**The density and volume per atom of elemental crystals**

Below are the density and volume per atom of 12 elemental crystals. None of these numbers comes from experiment. They were all calculated in VASP at the HF level.

```
crystal  structure  density (g/cm³)  volume per atom (Å³)
Bi             bcc            10.62                  32.7
Al            Cmmm             1.35                  33.1
Pd             bcc            11.01                  16.1
Ge           Pm-3m             5.76                  20.9
Hf             fcc            12.23                  24.2
Si          P6/mmm             2.96                  15.8
Nb             fcc             7.97                  19.4
B            Pm-3m             2.61                   6.9
Si         diamond             2.25                  20.7
Ge         diamond             5.12                  23.6
Pb         diamond             8.14                  42.2
Ta             bcc            15.89                  18.9
```

Look at the volume per atom and density columns side by side. No clear trend appears in this set. A crystal's density is its mean atomic mass divided by its volume per atom. In u and Å³, the conversion factor to g/cm³ is 1.6605.